# Computed maximum shift of a host atom, defect formation energy and outward shift of the neighbours of point defects in crystals that contain arsenic

Listed here are 10 point defects in crystals that contain arsenic together with their maximum shift of a host atom, defect formation energy and outward shift of the neighbours, each obtained from a PET-OMat-S calculation in UPET.

```json
[
  {"crystal": "Mg2SiSnAs4", "crystal structure": "C2", "defect": "Sn vacancy, −3% biaxial strain in the (110) plane, cell of 31 atoms", "max. shift of a host atom (Å)": 0.851, "defect formation energy (eV)": 2.896, "mean outward shift of neighbours (Å)": -0.595},
  {"crystal": "GaInAsP", "crystal structure": "C222", "defect": "In vacancy, −2.4% biaxial strain in the (110) plane, cell of 31 atoms", "max. shift of a host atom (Å)": 0.384, "defect formation energy (eV)": 2.911, "mean outward shift of neighbours (Å)": -0.373},
  {"crystal": "Ga4SbAs3", "crystal structure": "P-43m", "defect": "Sb vacancy, cell of 31 atoms", "max. shift of a host atom (Å)": 0.276, "defect formation energy (eV)": 2.421, "mean outward shift of neighbours (Å)": -0.276},
  {"crystal": "AlGaInAs3", "crystal structure": "P3m1", "defect": "As vacancy (next to 3 Al and 1 In), cell of 23 atoms", "max. shift of a host atom (Å)": 0.865, "defect formation energy (eV)": 3.121, "mean outward shift of neighbours (Å)": -0.128},
  {"crystal": "TaAsBr", "crystal structure": "–", "defect": "As vacancy, sheet, cell of 35 atoms", "max. shift of a host atom (Å)": 0.251, "defect formation energy (eV)": 1.473, "mean outward shift of neighbours (Å)": -0.040},
  {"crystal": "GaInAs2", "crystal structure": "R3m", "defect": "Ga-on-As antisite (next to 1 Ga and 3 In), cell of 28 atoms", "max. shift of a host atom (Å)": 0.120, "defect formation energy (eV)": 1.735, "mean outward shift of neighbours (Å)": -0.008},
  {"crystal": "AlB5As6", "crystal structure": "Pm", "defect": "B vacancy (site 4 of 5), cell of 23 atoms", "max. shift of a host atom (Å)": 0.181, "defect formation energy (eV)": 1.482, "mean outward shift of neighbours (Å)": -0.005},
  {"crystal": "Al3SbAsP", "crystal structure": "P3m1", "defect": "As-on-P antisite, cell of 24 atoms", "max. shift of a host atom (Å)": 0.067, "defect formation energy (eV)": 0.156, "mean outward shift of neighbours (Å)": 0.061},
  {"crystal": "Ga4As3P", "crystal structure": "P-43m", "defect": "As-on-Ga antisite, cell of 32 atoms", "max. shift of a host atom (Å)": 0.199, "defect formation energy (eV)": 1.975, "mean outward shift of neighbours (Å)": 0.125},
  {"crystal": "AlGa2InAs4", "crystal structure": "Pm", "defect": "In-on-Ga antisite (site 1 of 2), cell of 32 atoms", "max. shift of a host atom (Å)": 0.139, "defect formation energy (eV)": 0.257, "mean outward shift of neighbours (Å)": 0.130}
]
```

At 0.130 Å, the outward shift of the neighbours of the In-on-Ga antisite in AlGa2InAs4 is the largest listed, whereas that of the Sn vacancy in Mg2SiSnAs4, at -0.595 Å, is the smallest. As a rule, though with exceptions, a crystal whose maximum shift of a host atom is larger has a smaller outward shift of the neighbours. Among the crystals that break the pattern are the As-on-Ga antisite in Ga4As3P and the Ga-on-As antisite in GaInAs2, where a larger maximum shift of a host atom for the As-on-Ga antisite in Ga4As3P (0.199 Å against 0.120 Å) goes with a larger outward shift of the neighbours (0.125 Å against -0.008 Å). Taking only the 4 crystals that contain aluminium, the outward shift of the neighbours averages 0.015 Å, whereas the others average -0.195 Å.